**Computed values of ionisation energy, electron affinity and minimum direct gap across films that contain tellurium**

The table below lists the ionisation energy, electron affinity and minimum direct gap of 8 films that contain tellurium, calculated with LDA in GPAW. The atomic positions and cell parameters were fixed at the result of a preceding relaxation with r2SCAN.

```
crystal          crystal structure    film  ionisation energy (eV)  electron affinity (eV)  minimum direct gap (eV)
Pb2TeSe(001)                  C2/m  14.5 Å                   4.221                     3.7                      0.6
PbTe(11-20)              NiAs type  13.5 Å                   4.506                     4.0                      0.7
Pb3TeSe2(001)                 Immm  19.8 Å                   4.718                     4.5                      0.2
MgPbTeSe(11-20)                R3m   8.5 Å                   5.283                     3.8                      1.7
BaTeO3(001)                 P2_1/m  20.3 Å                   5.356                     2.6                      2.8
ZnCdTe2(11-20)                P3m1   8.8 Å                   5.601                     4.0                      1.6
MgZnTe2(11-20)                 R3m   4.4 Å                   5.890                     3.2                      2.7
Zn2TeSe(11-20)                P3m1   4.2 Å                   5.977                     3.1                      2.9
```

No crystal in the table exceeds the electron affinity of Pb3TeSe2(001), which is 4.5 eV, and none falls below that of BaTeO3(001), which is 2.6 eV. A larger electron affinity mostly goes together with a smaller minimum direct gap in this table. The tendency does not hold for ZnCdTe2(11-20) and Pb2TeSe(001): with 4.0 eV the electron affinity of ZnCdTe2(11-20) is larger than the 3.7 eV of Pb2TeSe(001), while the minimum direct gap of ZnCdTe2(11-20), 1.6 eV, is larger than that of Pb2TeSe(001), 0.6 eV. The 4 crystals that contain lead have a mean electron affinity of 4.0 eV, compared with 3.2 eV for the remaining ones.